# Surface energy, ionisation energy, minimum direct gap and electron affinity of films with (11-20) faces

Here I have collected surface energy, ionisation energy, minimum direct gap and electron affinity for 6 films with (11-20) faces. All values were calculated with PBE, using Quantum ESPRESSO.

```
crystal,crystal structure,film,surface energy (J/m²),ionisation energy (eV),minimum direct gap (eV),electron affinity (eV)
K3BrCl2(11-20),P-6m2,6.7 Å,0.227,5.63,3.95,1.68
Cs2PdC2(11-20),P-3m1,8.6 Å,0.267,2.42,1.35,1.61
La2Se2S(11-20),P-6m2,7.0 Å,0.498,3.52,0.79,2.73
Al3Sb2As(11-20),P3m1,6.4 Å,0.576,5.04,0.24,4.89
Y2ScAlN4(11-20),R-3m,8.2 Å,2.068,3.02,0.49,2.53
LiBC(11-20),P6_3/mmc,6.9 Å,2.759,4.47,1.08,3.39
```

The minimum direct gap is largest for K3BrCl2(11-20), with 3.95 eV, and smallest for Al3Sb2As(11-20), with 0.24 eV. Broadly, a larger electron affinity comes with a smaller minimum direct gap in this table, although the pattern is not strict. LiBC(11-20) and Y2ScAlN4(11-20) go against this tendency. LiBC(11-20) has the larger electron affinity (3.39 eV against 2.53 eV), yet its minimum direct gap is larger (1.08 eV against 0.49 eV).